## Crystals that contain sulfur: minimum optical phonon frequency, Fermi velocity and band gap

The following table gives the minimum optical phonon frequency, Fermi velocity and band gap for 7 crystals that contain sulfur. Every entry is the result of a rev-vdW-DF2 calculation performed with VASP 6.6.1.

```
crystal  structure  min. optical phonon at Γ (cm⁻¹)  mean Fermi velocity (×10⁵ m/s)  band gap (eV)
IrSO          P3m1                            291.6                           2.104          0.000
TaS2           R3m                            226.0                           2.610          0.000
Fe2SeS        P4mm                            185.5                           2.726          0.000
VS2      CdI2 type                            249.0                           3.160          0.000
ZnSnS2        P4mm                             63.0                           4.254          0.000
CuS2          R-3m                            115.5                           5.389          0.000
PdPtS2         R3m                            123.5                           5.709          0.000
```

No crystal in the table exceeds IrSO in minimum optical phonon frequency (291.6 cm⁻¹), and none falls below ZnSnS2 (63.0 cm⁻¹). Looking down the table, I see that the crystals with a higher minimum optical phonon frequency mostly show a lower Fermi velocity. A counterexample: PdPtS2 (minimum optical phonon frequency 123.5 cm⁻¹, Fermi velocity 5.709 ×10⁵ m/s) and ZnSnS2 (minimum optical phonon frequency 63.0 cm⁻¹, Fermi velocity 4.254 ×10⁵ m/s). The minimum optical phonon frequency of PdPtS2 is higher, yet its Fermi velocity is higher.